Change in volume per atom, substitution energy and distance to the site's neighbours, computed for sulfur-doped crystals that contain arsenic

So what's in the table: 15 sulfur-doped crystals that contain arsenic, with change in volume per atom, substitution energy and distance to the site's neighbours for each, worked out using PET-OMat-S in UPET 0.3.1.

\begin{tabular}{lrrrrr}
\hline
crystal & crystal structure & defect & change in volume (\%) & substitution energy (eV) & mean distance to neighbours (Å) \\
\hline
Mg4AsCl5 & P-62m & S-doped, cell of 30 atoms & 1.5 & 1.4 & 2.370 \\
Al2SbAs & Cm & S-doped, cell of 24 atoms & -0.4 & 0.1 & 2.560 \\
In4As3P & R3m & S-doped, cell of 32 atoms & 0.0 & -0.5 & 2.709 \\
Al4GaAs5 & R3m & S-doped, cell of 30 atoms & -0.6 & -0.2 & 2.489 \\
CdSiAs2 & I-42d & S-doped, cell of 32 atoms & -0.2 & -0.1 & 2.579 \\
GaInSbAs & R3m & S-doped, cell of 28 atoms & -2.1 & -1.1 & 2.622 \\
AlGa5As6 & R3 & S-doped, cell of 24 atoms & 0.1 & -0.1 & 2.507 \\
Ga7Sb6As & R3m & S-doped, cell of 42 atoms & -0.8 & -0.3 & 2.560 \\
B2AsN & P-4m2 & S-doped, cell of 32 atoms & -1.2 & -0.6 & 1.946 \\
GaIn3BiAs3 & Amm2 & S-doped, cell of 32 atoms & 0.5 & -0.2 & 2.733 \\
B6AsP5 & Cm & S-doped, cell of 36 atoms & -0.1 & 1.3 & 2.002 \\
AlIn2Sb2As & P3m1 & S-doped, cell of 24 atoms & -2.1 & -0.8 & 2.657 \\
Ga5InAs3P3 & Pm & S-doped, cell of 24 atoms & 1.0 & 0.0 & 2.562 \\
Al7As5P2 & R3m & S-doped, cell of 42 atoms & -0.6 & -0.3 & 2.473 \\
Nb4AsP3 & Cc & S-doped, cell of 32 atoms & -0.2 & -0.2 & 2.573 \\
\hline
\end{tabular}

- Of all the crystals listed, S-doped Mg4AsCl5 comes out with the highest substitution energy, 1.4 eV, while S-doped GaInSbAs has the lowest, -1.1 eV.
- In most cases, a crystal with a higher substitution energy also has a larger change in volume per atom.
- It doesn't hold for S-doped Al2SbAs compared with S-doped GaIn3BiAs3. Its substitution energy is higher (0.1 eV against -0.2 eV), yet its change in volume per atom, at -0.4 %, is smaller than that of S-doped GaIn3BiAs3, at 0.5 %.
- Averaged over the 5 crystals that contain indium, substitution energy comes to -0.5 eV. For all the others it's 0.1 eV.

A note on the defects: they are neutral, and the energies assume atoms are exchanged with the pure elements.